For 14 crystals that contain tellurium, the minimum direct gaps below were calculated with HSE06@PBE in GPAW. Crystal structures come from a prior relaxation with PBE. Mean atomic masses are taken from the formula and were not calculated.

```json
[
  {"crystal": "MgCd3Te4", "structure": "P3m1", "minimum direct gap (eV)": 1.621, "mean atomic mass (u)": 109},
  {"crystal": "Mg3CdHg2Te6", "structure": "Pm", "minimum direct gap (eV)": 1.101, "mean atomic mass (u)": 113},
  {"crystal": "TeO3", "structure": "R-3c", "minimum direct gap (eV)": 2.409, "mean atomic mass (u)": 44},
  {"crystal": "Y2MgTe4", "structure": "P-6m2", "minimum direct gap (eV)": 1.906, "mean atomic mass (u)": 102},
  {"crystal": "Zn2CdHgTe4", "structure": "P-42m", "minimum direct gap (eV)": 1.055, "mean atomic mass (u)": 119},
  {"crystal": "MgZn5Te6", "structure": "Cm", "minimum direct gap (eV)": 1.956, "mean atomic mass (u)": 93},
  {"crystal": "Li8Te3O", "structure": "Pm-3m", "minimum direct gap (eV)": 2.377, "mean atomic mass (u)": 38},
  {"crystal": "Zn3CdTe4", "structure": "Amm2", "minimum direct gap (eV)": 1.627, "mean atomic mass (u)": 102},
  {"crystal": "KLiTe2H2", "structure": "Pm", "minimum direct gap (eV)": 3.111, "mean atomic mass (u)": 51},
  {"crystal": "Cd4TeSe2S", "structure": "Cm", "minimum direct gap (eV)": 1.102, "mean atomic mass (u)": 96},
  {"crystal": "SnPTe3", "structure": "P2_1/c", "minimum direct gap (eV)": 1.080, "mean atomic mass (u)": 106},
  {"crystal": "Zn6Te5S", "structure": "Cm", "minimum direct gap (eV)": 1.570, "mean atomic mass (u)": 89},
  {"crystal": "ZnCdTeSe", "structure": "P3m1", "minimum direct gap (eV)": 1.381, "mean atomic mass (u)": 96},
  {"crystal": "K6MgTe4", "structure": "P6_3mc", "minimum direct gap (eV)": 2.648, "mean atomic mass (u)": 70}
]
```

The minimum direct gap ranges from 1.055 eV for Zn2CdHgTe4 to 3.111 eV for KLiTe2H2. Where the minimum direct gap is larger, the mean atomic mass is mostly lower.

Compare MgCd3Te4 and Cd4TeSe2S: the minimum direct gap is 1.621 eV against 1.102 eV, the mean atomic mass 109 u against 96 u, so MgCd3Te4 combines a larger minimum direct gap with a mean atomic mass that is higher. Averaged over the 6 crystals that contain cadmium, the minimum direct gap is 1.315 eV. The remaining crystals average 2.132 eV.